Calculation setup: TASK, code GPAW. The table gives band gaps for 11 crystals of space group R-3m. The input structures are PBEsol-relaxed. Note on the mass column: it is determined by the formula and involves no calculation.

```
crystal  mean atomic mass (u)  band gap (eV)
CoAgO2                   49.7           0.49
LiCoO2                   24.5           1.82
MnS                      43.5           2.15
ScGaN2                   35.7           2.26
NiO                      37.3           2.27
Ca2PI                    59.5           2.59
Cs2O                     93.9           3.32
YCuO2                    46.1           3.47
CsLaS2                   84.0           3.86
KLaS2                    60.5           4.00
RbLaS2                   72.1           4.02
```

Band gap ranges from 0.49 eV for CoAgO2 to 4.02 eV for RbLaS2. In most cases, the crystal with the higher mean atomic mass also has the larger band gap.

The tendency breaks for CoAgO2 and ScGaN2. Although the mean atomic mass of CoAgO2 (49.7 u) is higher than that of ScGaN2 (35.7 u), the band gap of CoAgO2 (0.49 eV) is smaller than that of ScGaN2 (2.26 eV). A further exception is Cs2O against KLaS2. Cs2O has 93.9 u for mean atomic mass and KLaS2 has 60.5 u, so Cs2O has the higher mean atomic mass, while the band gap of Cs2O (3.32 eV) is smaller than that of KLaS2 (4.00 eV). Band gap is not monotonic down the group: KLaS2 4.00 eV, RbLaS2 4.02 eV, CsLaS2 3.86 eV.